A table of band gap, density and formation energy for crystals that contain lithium

Below you will find 7 crystals that contain lithium. Their band gap, density and formation energy were calculated with r2SCAN, and VASP 6.6.1 was the program used.

| crystal | band gap (eV) | density (g/cm³) | formation energy (eV/atom) |
|---|---|---|---|
| Li2AuSb (F-43m) | 0.00 | 7.85 | -0.588 |
| Li2AlGaSe4 (Pc) | 2.98 | 3.81 | -1.173 |
| Li3As (Fm-3m) | 1.74 | 2.83 | -0.819 |
| LiGaAg2 (Heusler) | 0.00 | 7.77 | -0.205 |
| LiInSe2 (I4_1/amd) | 0.75 | 5.29 | -0.954 |
| Li2Cu2TeSe (P4mm) | 1.19 | 5.51 | -0.682 |
| LiTaS3 (R3c) | 1.20 | 4.93 | -1.157 |

One trend stands out: when the density is higher, the band gap is in most cases smaller. Looking closely, Li2AlGaSe4 and Li3As do not fit the pattern. The density is 3.81 g/cm³ for Li2AlGaSe4 and 2.83 g/cm³ for Li3As, while the band gap is 2.98 eV for Li2AlGaSe4 and 1.74 eV for Li3As, so the band gap of Li2AlGaSe4 is larger.